# Computed formation energies, crystals of space group Pm

For 16 crystals of space group Pm, formation energies were calculated with PBE+D3(BJ), using GPAW. The results are collected below. Mean atomic mass follows from the formula alone and is not a result of the calculations.

| crystal | mean atomic mass (u) | formation energy (eV/atom) |
|---|---|---|
| Mo4Te7S | 109 | −0.3047 |
| TiMoSe2S2 | 61 | −0.9233 |
| Zr4Te2Se5S | 87 | −1.1393 |
| Pt4TeSe4S3 | 110 | −0.3938 |
| Sn4TeSe2S5 | 77 | −0.4298 |
| Bi2As2Te3Se3 | 119 | −0.1458 |
| Hf4Te2Se5S | 116 | −1.0818 |
| ZrMo3Te5Se3 | 104 | −0.4522 |
| WMo2SnTe8 | 126 | −0.0783 |
| Ti4Te2Se5S | 73 | −0.9349 |
| Bi2Sb2Te3Se2S | 123 | −0.2462 |
| TaSnSeS3 | 79 | −0.7369 |
| ZrPtP2Br2 | 85 | −0.7439 |
| Re2W2TeSe7 | 118 | −0.3420 |
| TaMo3Te3S5 | 84 | −0.6967 |
| ZrSnTe2Se2 | 104 | −0.6361 |

In general, the formation energy increases with the mean atomic mass, though not in every case. Compare Hf4Te2Se5S and Sn4TeSe2S5. With 116 u, the mean atomic mass of Hf4Te2Se5S is higher than the 77 u of Sn4TeSe2S5, yet its formation energy, −1.0818 eV/atom, is lower than −0.4298 eV/atom. The highest formation energy belongs to WMo2SnTe8 with −0.0783 eV/atom, the lowest formation energy to Zr4Te2Se5S with −1.1393 eV/atom. Down the group, the formation energy does not change in one direction: Ti4Te2Se5S −0.9349 eV/atom, Zr4Te2Se5S −1.1393 eV/atom, Hf4Te2Se5S −1.0818 eV/atom. The mean formation energy is −0.6887 eV/atom among the 10 crystals that contain sulfur and −0.3997 eV/atom among the others.